## Maximum zone-centre phonon frequency without LO shift, mean nearest-neighbour distance and formation energy of crystals that contain barium

For 16 crystals that contain barium, the table gives the maximum zone-centre phonon frequency without LO shift, mean nearest-neighbour distance and formation energy as obtained from SevenNet-0 calculations carried out with SevenNet 0.13.0. The column with the mean atomic mass is taken from the formula of each crystal rather than computed.

\begin{tabular}{lrrrrr}
\hline
crystal & structure & max. phonon at Γ, no LO shift (cm⁻¹) & mean atomic mass (u) & mean nearest-neighbour distance (Å) & formation energy (eV/atom) \\
\hline
Ba3ZrAl2O8 & Cm & 718 & 48.94 & 2.0748 & -2.9230 \\
Ba3SrZr2Pb2O12 & I4mm & 728 & 64.42 & 2.2860 & -2.4829 \\
BaCaRu2O6 & Imm2 & 511 & 47.55 & 2.1113 & -1.7555 \\
BaCdPF & P4/nmm & 281 & 74.93 & 2.7077 & -1.8201 \\
BaAl2SnO6 & R32 & 723 & 40.60 & 2.0157 & -2.3320 \\
Ba2ZrTaO6 & P4/mmm & 563 & 64.28 & 2.2487 & -3.0841 \\
BaSc2HfO6 & P4/mmm & 838 & 50.17 & 2.1510 & -2.9082 \\
BaLaAlO4 & I4mm & 548 & 52.46 & 2.1448 & -3.0813 \\
BaTi2SnO6 & Fm-3m & 747 & 44.78 & 2.1615 & -2.6691 \\
Ba2LaRuO6 & R-3 & 698 & 61.06 & 2.1946 & -2.4139 \\
Ba2ZrHfO6 & Fm-3m & 782 & 64.04 & 2.2794 & -3.3467 \\
BaSrHf2O6 & P4/mmm & 748 & 67.79 & 2.2489 & -3.4098 \\
Ba2MnReSb4 & I-4m2 & 174 & 125.36 & 3.0251 & -0.3725 \\
Ba3ZrHf2O9 & P4/mmm & 717 & 66.95 & 2.2764 & -3.3702 \\
Ba2GaAuO4 & P4/mmm & 358 & 75.67 & 2.3093 & -1.6860 \\
BaZrS3 & P6\_3/mmc & 360 & 64.95 & 2.7532 & -1.7746 \\
\hline
\end{tabular}

The highest maximum zone-centre phonon frequency without LO shift in the table belongs to BaSc2HfO6 (838 cm⁻¹), the lowest to Ba2MnReSb4 (174 cm⁻¹). The formation energy and the maximum zone-centre phonon frequency without LO shift run roughly against each other: a higher formation energy usually comes with a lower maximum zone-centre phonon frequency without LO shift. Ba3SrZr2Pb2O12 and Ba2ZrTaO6 show that the rule can fail. The formation energy is higher for Ba3SrZr2Pb2O12 (-2.4829 eV/atom) than for Ba2ZrTaO6 (-3.0841 eV/atom), whereas the maximum zone-centre phonon frequency without LO shift is higher for Ba3SrZr2Pb2O12 (728 cm⁻¹) than for Ba2ZrTaO6 (563 cm⁻¹). A further exception is found for BaAl2SnO6 and BaLaAlO4. The formation energy of BaAl2SnO6 is higher (-2.3320 eV/atom against -3.0813 eV/atom), yet its maximum zone-centre phonon frequency without LO shift is higher (723 cm⁻¹ against 548 cm⁻¹).